# Calculated static permittivity and density of crystals of space group P3m1

Listed here are 6 crystals of space group P3m1 with their static permittivity and density, each obtained from a PBEsol calculation in VASP 6.6.1.

| crystal | static relative permittivity | density (g/cm³) |
|---|---|---|
| MgBeCdS3 | 8.6 | 3.29 |
| RbKGeF6 | 7.8 | 3.83 |
| CdZnS2 | 9.4 | 4.58 |
| MgZnTe2 | 9.7 | 4.68 |
| TiZnN2 | 143.2 | 5.61 |
| LuGaO3 | 13.6 | 8.14 |

Among these crystals, LuGaO3 has the highest density (8.14 g/cm³) and MgBeCdS3 the lowest (3.29 g/cm³). In general, the density is higher where the static permittivity is higher, with some exceptions. Against this trend, MgBeCdS3 has a higher static permittivity than RbKGeF6 (8.6 and 7.8), but its density of 3.29 g/cm³ is lower than the 3.83 g/cm³ of RbKGeF6.